### Calculated values of lattice parameter a and Grüneisen parameter for crystals of space group Fm-3m that contain strontium

The following table gives the lattice parameter a and Grüneisen parameter for 6 crystals of space group Fm-3m that contain strontium. These values come from PBEsol calculations carried out in VASP.

\begin{tabular}{lrr}
\hline
crystal & a (Å) & Grüneisen parameter at 300 K \\
\hline
Sr2RuH6 & 7.5245 & 1.38 \\
Sr2FeH6 & 7.3456 & 1.32 \\
Sr6SnPbO2 & 10.2238 & 1.51 \\
Ba3Sr & 9.6588 & 0.79 \\
BaSr3 & 9.4652 & 1.04 \\
Sr6BiSbN2 & 10.3210 & 1.37 \\
\hline
\end{tabular}

In this table, the lattice parameter a and the Grüneisen parameter vary largely independently of each other.